### Crystals that contain carbon: minimum direct gaps

Given below are minimum direct gaps of 10 crystals that contain carbon, as calculated with GFN1-xTB using tblite. The geometries used here come from an earlier relaxation with PBE. The mean atomic mass is given by the chemical formula alone and was not calculated.

| crystal | mean atomic mass (u) | minimum direct gap (eV) |
|---|---|---|
| HfSi4C5 (R3m) | 35.09 | 1.57 |
| Si7SnC8 (Cm) | 25.71 | 2.48 |
| Si7SnC8 (P3m1) | 25.71 | 2.48 |
| HfSi7C8 (P3m1) | 29.45 | 1.58 |
| Si5SnC6 (P3m1) | 27.60 | 2.73 |
| HfSi6C7 (R3m) | 30.79 | 1.57 |
| Si7PbC8 (P3m1) | 31.24 | 2.30 |
| Si6GeC7 (I-4m2) | 23.23 | 2.12 |
| Si7GeC8 (P3m1) | 22.83 | 2.87 |
| Si6SnC7 (I-4m2) | 26.52 | 2.01 |

A larger minimum direct gap mostly goes with a lower mean atomic mass here. Against this trend, the mean atomic mass of Si5SnC6 (27.60 u) is higher than that of Si6GeC7 (23.23 u), even though the minimum direct gap of Si5SnC6 (2.73 eV) is larger than that of Si6GeC7 (2.12 eV).

A mean minimum direct gap of 1.57 eV is found for the 3 crystals that contain hafnium, against 2.43 eV for the rest. The minimum direct gap decreases at each step down the group: Si7GeC8 2.87 eV, Si7SnC8 (P3m1) 2.48 eV, Si7PbC8 2.30 eV.